## Calculated density, lattice parameter c and mean nearest-neighbour distance for crystals of space group I-4 that contain oxygen

We calculated the density, lattice parameter c and mean nearest-neighbour distance of 9 crystals of space group I-4 that contain oxygen with r2SCAN+D3(BJ)-ATM, using the unnamed plane-wave code. The results are summarized in the table. Mean atomic masses are derived from the formulas and are not outputs of the calculations.

```
crystal     density (g/cm³)  mean atomic mass (u)   c (Å)  mean nearest-neighbour distance (Å)
BaCaHfSnO6            7.045                  57.1   8.249                               2.1709
Zr2HfTiO8             6.782                  44.7  10.419                               1.9735
ZrHfTiGeO8            6.966                  43.2  10.067                               1.9227
LuYV2O8               5.953                  41.1  11.065                               1.8215
HfTiGe2O8             7.026                  41.6  10.382                               1.8178
YV2InO8               5.312                  36.1  11.033                               1.8177
YScV2O8               4.564                  30.3  10.880                               1.8139
YV2GaO8               5.024                  32.4  11.099                               1.7971
YV2AlO8               4.575                  28.8  11.008                               1.7925
```

At 2.1709 Å, the mean nearest-neighbour distance of BaCaHfSnO6 is the largest in the set. At the other end is YV2AlO8, with 1.7925 Å. On the whole, the mean atomic mass and the mean nearest-neighbour distance rise together: a higher mean atomic mass mostly goes with a larger mean nearest-neighbour distance. Compare HfTiGe2O8 with LuYV2O8: the mean atomic mass is 41.6 u for HfTiGe2O8 and 41.1 u for LuYV2O8, so HfTiGe2O8 has the higher mean atomic mass. Its mean nearest-neighbour distance, however, is smaller, 1.8178 Å against 1.8215 Å.